Computed maximum atomic spin moment and formation energy for a set of crystals of space group P4_2nm

For 8 crystals of space group P4_2nm, the table gives the maximum atomic spin moment and formation energy as calculated with PBE+U. The calculations were run in VASP 6.6.1. The mean atomic mass is taken from the formula of each crystal and does not come from the calculations.

\begin{tabular}{lrrr}
\hline
crystal & mean atomic mass (u) & max. spin moment of an atom (μB) & formation energy (eV/atom) \\
\hline
TaV2O6 & 42 & 1.86 & -2.85 \\
MnAgRhF6 & 42 & 4.67 & -2.09 \\
NaCoRhF6 & 33 & 2.79 & -2.31 \\
LiVZnF6 & 26 & 1.90 & -3.03 \\
LiCo2F6 & 27 & 3.25 & -2.50 \\
VInCoF6 & 38 & 2.78 & -2.54 \\
NaCoNiF6 & 28 & 3.25 & -2.44 \\
CrMoBiO6 & 50 & 2.93 & -1.97 \\
\hline
\end{tabular}

The formation energy mostly follows the maximum atomic spin moment, so that a larger maximum atomic spin moment tends to come with a higher formation energy. One exception is LiCo2F6 compared with NaCoRhF6: its maximum atomic spin moment is larger, 3.25 μB against 2.79 μB, but its formation energy of -2.50 eV/atom is lower than the -2.31 eV/atom of NaCoRhF6. If only the 3 crystals that contain vanadium are considered, the mean maximum atomic spin moment is 2.18 μB. The remaining crystals give a mean of 3.38 μB.